Calculated minimum direct gaps of crystals of two elements

For 14 crystals of two elements, minimum direct gaps were calculated with revPBE using GPAW. The results are given below. The geometries were taken from a previous relaxation with r2SCAN. The mean atomic mass is not a calculated result. It follows from the chemical formula.

| crystal | structure | mean atomic mass (u) | minimum direct gap (eV) |
|---|---|---|---|
| Tl3Ru | P4_2/mnm | 179 | 0.38 |
| In3Ru | P4_2/mnm | 111 | 0.64 |
| B2Te5 | I4/m | 94 | 1.13 |
| Bi2O3 | R-3c | 93 | 2.71 |
| Ga3Ru | P4_2/mnm | 78 | 0.76 |
| Sn3N4 | P6_3/m | 59 | 0.18 |
| In2O3 | R-3c | 56 | 1.31 |
| Si3Ge | Fmm2 | 39 | 0.48 |
| Cr2O3 | R-3c | 30 | 1.69 |
| NaS | P-62m | 28 | 1.75 |
| NaS | P6_3/mmc | 28 | 1.33 |
| MgF2 | rutile | 21 | 7.30 |
| MgO | zinc blende | 20 | 3.79 |
| SiC | P3m1 | 20 | 3.12 |

The largest minimum direct gap in the table belongs to MgF2 (7.30 eV), the smallest to Sn3N4 (0.18 eV). The data show a tendency for mean atomic mass to decrease as minimum direct gap increases: entries with a larger minimum direct gap mostly have a lower mean atomic mass. Bi2O3 and Si3Ge do not follow this tendency. Bi2O3 has the larger minimum direct gap (2.71 eV against 0.48 eV), but its mean atomic mass is higher (93 u against 39 u). The 3 crystals that contain ruthenium have a mean minimum direct gap of 0.59 eV. For the others the mean is 2.25 eV. Replacing one element by the next member of its group lowers the minimum direct gap at each step: Ga3Ru 0.76 eV, In3Ru 0.64 eV, Tl3Ru 0.38 eV.